This table gives calculated density of states near the Fermi level, net spin moment per atom and degree of spin polarisation near the Fermi level for 14 crystals that contain cobalt. The method is AM05, and the calculations were done in VASP. The mean atomic mass is given for reference. It is derived from the formula, not computed.

```
crystal,structure,mean atomic mass (u),DOS within 0.2 eV of the Fermi level (states/eV per atom),net moment per atom (μB),degree of spin polarisation (%)
CoGe,CsCl type,65.78,0.883,0.306,48.55
TiNbAl2Co4,P4/mmm,53.81,0.616,0.356,44.27
CoIr,R-3m,125.58,1.380,0.715,5.21
CoNi2Pd,F-43m,70.68,1.471,0.847,76.36
Co3Ir,Cu3Au type,92.25,1.534,0.959,6.16
MnCoAgGe,F-43m,73.59,0.815,1.007,27.97
Mn2CoIrGe2,P-6m2,84.38,0.721,1.024,9.95
Fe2CoSi,F-43m,49.68,0.447,1.205,36.76
Fe2CoGe,F-43m,60.81,0.511,1.235,23.09
FeCo2Pd3,Pmm2,82.16,1.005,1.236,72.90
FeCo3Ni3Pt,P4mm,75.48,1.016,1.254,60.16
Co5Pd,P-6m2,66.85,0.887,1.412,62.91
MnCoNi2,F-43m,57.81,1.607,1.451,43.01
MnFe2CoPt2,P4/mmm,102.62,0.741,1.961,43.64
```

Knowing the net spin moment per atom of a crystal here says little about its degree of spin polarisation near the Fermi level. The mean net spin moment per atom is 1.378 μB for the 5 crystals that contain iron and 0.897 μB for all others.